# Minimum direct gap and electronic permittivity of crystals of three elements

Calculations with PBE in VASP give the minimum direct gap and electronic permittivity for the 12 crystals of three elements in the table below. The atomic positions and cell shapes come from an earlier relaxation with PBEsol.

```
crystal   structure  minimum direct gap (eV)  electronic relative permittivity
Sc2GaN3       P-3m1                     2.00                               9.6
SrCaF4       P4/nmm                     7.12                               2.3
LiAg2Br3       Cmmm                     2.73                               5.3
MgSiN2        I-42d                     3.70                               4.4
Si2CN4       P2_1/m                     2.43                               4.8
K2PdC2        P-3m1                     1.42                               5.5
PbClF        P4/nmm                     3.49                               4.6
Sr2CaF6        Immm                     7.18                               2.3
Ca2NCl         R-3m                     2.32                               4.7
TaCu3S4       P-43m                     2.35                               6.3
TaCu3Te4      P-43m                     1.56                              10.0
BaSrF4       P4/nmm                     6.94                               2.3
```

Crystals with a higher electronic permittivity mostly have a smaller minimum direct gap. One exception: Sc2GaN3 has a higher electronic permittivity than K2PdC2 (9.6 against 5.5), while its minimum direct gap is larger (2.00 eV against 1.42 eV). Likewise, LiAg2Br3 has a higher electronic permittivity than Ca2NCl (5.3 and 4.7), while its minimum direct gap is larger: 2.73 eV for LiAg2Br3 and 2.32 eV for Ca2NCl.